Values of mean nearest-neighbour distance, density, maximum zone-centre phonon frequency without LO shift and formation energy for crystals of three elements

Each row holds one of 6 crystals of three elements. The columns give mean nearest-neighbour distance, density, maximum zone-centre phonon frequency without LO shift and formation energy. The values come from calculations with r2SCAN in VASP.

```
crystal	structure	mean nearest-neighbour distance (Å)	density (g/cm³)	max. phonon at Γ, no LO shift (cm⁻¹)	formation energy (eV/atom)
IrSbSe	P2_13	2.582	10.79	238.9	-0.56
Pb2TeSe	R-3m	3.145	8.04	123.9	-0.59
LaPdSn	half-Heusler	2.971	7.48	132.9	-0.87
Hf2TiC3	I4/mmm	2.224	10.37	710.9	-1.09
SrMnO3	P6_3/mmc	2.063	5.08	713.2	-2.58
BaZrO3	cubic perovskite	2.281	6.14	492.4	-3.65
```

A higher formation energy mostly goes with a higher density. This is a tendency, not a strict rule. The tendency fails for Pb2TeSe and Hf2TiC3. The formation energy is -0.59 eV/atom for Pb2TeSe and -1.09 eV/atom for Hf2TiC3. The density is 8.04 g/cm³ for Pb2TeSe and 10.37 g/cm³ for Hf2TiC3, so that of Pb2TeSe is lower. The formation energy ranges from -3.65 eV/atom for BaZrO3 to -0.56 eV/atom for IrSbSe.